The table lists 11 point defects in crystals that contain oxygen. For each, it gives the maximum gap near the Fermi level and maximum atomic spin moment. All values were calculated with PBE+U in VASP 6.6.1. The geometries were not relaxed in this step. They had been relaxed with PBEsol before.

\begin{tabular}{lrrrr}
\hline
crystal & crystal structure & defect & max. gap near the Fermi level (eV) & max. spin moment of an atom (μB) \\
\hline
MgGeO3 & Cm & 25\% Cu & 0.4 & 0.71 \\
NbVO5 & Cc & 10\% N & 0.7 & 0.51 \\
SrTiO3 & cubic perovskite & H interstitial, cell of 41 atoms & 1.0 & 0.32 \\
ScFeBi2O6 & R3 & Fe-on-Bi antisite (site 2 of 2), cell of 30 atoms & 1.7 & 4.27 \\
GaInO3 & R3 & 25\% Zn & 1.9 & 0.13 \\
TiNi4GeO8 & F-43m & 12.5\% N & 2.0 & 1.79 \\
MgZnSn2O6 & R3 & Zn-on-Sn antisite (site 2 of 2), cell of 40 atoms & 2.1 & 0.19 \\
CrBO3 & R-3c & Sn-doped, cell of 40 atoms & 2.3 & 3.19 \\
NaCrO2 & R-3m & S-doped, cell of 28 atoms & 2.7 & 3.03 \\
ScGa2InO6 & R3 & 25\% Zn & 2.8 & 0.11 \\
TiSi2O6 & C2 & Nb-doped, cell of 36 atoms & 4.3 & 0.68 \\
\hline
\end{tabular}

Among these crystals, the Fe-on-Bi antisite in ScFeBi2O6 has the largest maximum atomic spin moment. ScGa2InO6 with 25% Zn has the smallest one. In this set, the maximum gap near the Fermi level does not follow the maximum atomic spin moment in any clear way.